The table below holds the mean nearest-neighbour distance and maximum zone-centre phonon frequency without LO shift of 20 crystals of space group P-6m2, obtained from SevenNet-0 calculations performed in SevenNet.

```
crystal	mean nearest-neighbour distance (Å)	max. phonon at Γ, no LO shift (cm⁻¹)
Al2CO	2.01	755.53
YSc2AlO6	2.03	819.98
TaVCN	2.04	477.68
Ti3TaCN3	2.07	540.13
Ta3Nb2N5	2.23	604.73
BeGa2P2S	2.26	880.22
Ti4TeO3	2.27	353.93
CoCu7	2.37	246.11
Co4SnP	2.38	306.98
Mn3Al3Co2	2.39	352.32
VIn2CS	2.42	488.62
Cr6GaBi	2.47	276.81
InCo4Bi	2.49	203.71
YAlNi4	2.50	380.14
MnZnCrAl9	2.60	365.17
VMnZnAl9	2.62	355.85
LiIn3Fe6Sb3	2.70	283.42
Cd2SeS	2.81	214.80
Na6BiAs	3.04	175.22
Cs2TiPCl	3.04	253.74
```

A higher maximum zone-centre phonon frequency without LO shift mostly goes with a smaller mean nearest-neighbour distance. MnZnCrAl9 departs from this trend: its maximum zone-centre phonon frequency without LO shift of 365.17 cm⁻¹ exceeds the 246.11 cm⁻¹ of CoCu7, yet its mean nearest-neighbour distance of 2.60 Å is larger than the 2.37 Å of CoCu7. The comparison of YAlNi4 with Co4SnP shows the same kind of deviation, as YAlNi4 has a higher maximum zone-centre phonon frequency without LO shift, 380.14 cm⁻¹ compared with 306.98 cm⁻¹, and nevertheless a larger mean nearest-neighbour distance, 2.50 Å compared with 2.38 Å.